Below, 13 point defects in crystals that contain indium are compared by their change in volume per atom and maximum gap near the Fermi level. Every entry is a calculated result, obtained with PBEsol in VASP.

\begin{tabular}{lrrrr}
\hline
crystal & crystal structure & defect & change in volume (\%) & max. gap near the Fermi level (eV) \\
\hline
Sc3In2N5 & R-3m & Si-doped, cell of 30 atoms & -2.9 & 1.037 \\
GaInN2 & P3m1 & 8.33\% Si & -2.2 & 0.239 \\
Ga3InP4 & R3m & 6.25\% S & 0.5 & 0.545 \\
AlGaIn2N4 & I-4 & Ge-doped, cell of 32 atoms & 0.5 & 0.893 \\
Sc3InN4 & C2/m & 12.5\% C & 1.4 & 0.318 \\
In2CdSe4 & P-42m & Na-doped, +1\% biaxial strain in the (001) plane, cell of 28 atoms & 1.6 & 0.838 \\
InAlN2 & R3m & 12.5\% C & 1.5 & 0.762 \\
Ga2InP3 & I-4m2 & Ge-doped, cell of 30 atoms & 0.9 & 0.875 \\
MgGaInO4 & R3m & 25\% N & 2.8 & 0.619 \\
Zn2Al3InO8 & Cm & Ti-doped, cell of 28 atoms & 2.6 & 2.153 \\
ScInSi2O7 & C2 & 7.14\% N & 0.9 & 2.048 \\
Sc2InN3 & C2/m & 16.7\% Pb & 1.4 & 0.856 \\
Al2GaIn3N6 & Cm & Mg-doped, cell of 36 atoms & 1.2 & 0.941 \\
\hline
\end{tabular}

In this table, the maximum gap near the Fermi level and the change in volume per atom show no clear relation. The change in volume per atom ranges from -2.9 % for Si-doped Sc3In2N5 to 2.8 % for MgGaInO4 with 25% N. The 3 crystals that contain oxygen have a mean change in volume per atom of 2.1 %. For the others, the mean is 0.4 %.